Calculated surface energy and mean nearest-neighbour distance of films with (100) faces that contain silicon

The table lists 13 films with (100) faces that contain silicon with their surface energy and mean nearest-neighbour distance. All values come from PBEsol calculations run in Quantum ESPRESSO 7.5.

| crystal | crystal structure | film | surface energy (J/m²) | mean nearest-neighbour distance (Å) |
|---|---|---|---|---|
| Si2GeN4(100) | P2_1/m | 13.5 Å | 2.2 | 1.7361 |
| PdPtSi2(100) | Pmn2_1 | 5.3 Å | 1.7 | 2.3815 |
| Ni2Si(100) | Pnma | 4.9 Å | 2.1 | 2.2837 |
| CoNiSi4(100) | C2/m | 6.2 Å | 1.5 | 2.2692 |
| TiVSi2(100) | Immm | 5.1 Å | 2.1 | 2.5190 |
| ZrSi(100) | Pnma | 13.9 Å | 2.6 | 2.5660 |
| ZrIr2MoSi2(100) | Pmn2_1 | 3.8 Å | 2.6 | 2.4746 |
| CaMnSi(100) | P4/nmm | 3.9 Å | 1.3 | 2.5312 |
| Pd2SiGe(100) | Pmn2_1 | 6.9 Å | 1.5 | 2.4063 |
| HfCoNiSi2(100) | I-4m2 | 5.5 Å | 2.6 | 2.3099 |
| Hf3SiO8(100) | Cmmm | 9.9 Å | 1.3 | 1.9042 |
| Pt2Si(100) | I4/mmm | 9.8 Å | 1.8 | 2.4344 |
| VWMoSi6(100) | Fmm2 | 6.7 Å | 2.4 | 2.5192 |

Does the surface energy follow the mean nearest-neighbour distance? In this table, not in any clear way.